Films with (100) faces: density of states near the Fermi level and work function

Below are 9 films with (100) faces. For each one, the table shows the density of states near the Fermi level and work function that come out of our LDA calculations in VASP 6.6.1. The geometry comes from another method: we relax each crystal structure with PBEsol before computing anything else.

```
crystal	crystal structure	film	DOS within 0.2 eV of the Fermi level (states/eV per atom)	work function (eV)
Pd2SiGe(100)	Pmn2_1	3.5 Å	0.43	5.0
CaCo2Si2(100)	–	10 Å, Co at the surface	0.66	4.3
ScCo2Si2(100)	I4/mmm	7.5 Å	0.68	4.7
Ti2SiGe(100)	C2/m	4.4 Å	0.54	3.9
CoNiSi4(100)	Pmmn	3.8 Å	0.44	4.9
NbMo2(100)	Fmmm	6.3 Å	1.36	4.1
Th5Ni4Pd6Si10(100)	–	10 Å, Ni at the surface	0.72	4.2
MoP2(100)	C2/m	11.1 Å	0.39	4.9
ZrTiSi2(100)	Pmn2_1	3.7 Å	0.78	4.3
```

- The density of states near the Fermi level runs from 0.39 states/eV per atom for MoP2(100) up to 1.36 states/eV per atom for NbMo2(100).
- When the density of states near the Fermi level goes up, the work function mostly goes down.
- One exception shows up with ZrTiSi2(100) and Ti2SiGe(100): ZrTiSi2(100) has the higher density of states near the Fermi level (0.78 states/eV per atom against 0.54 states/eV per atom), and still its work function is larger, 4.3 eV against 3.9 eV.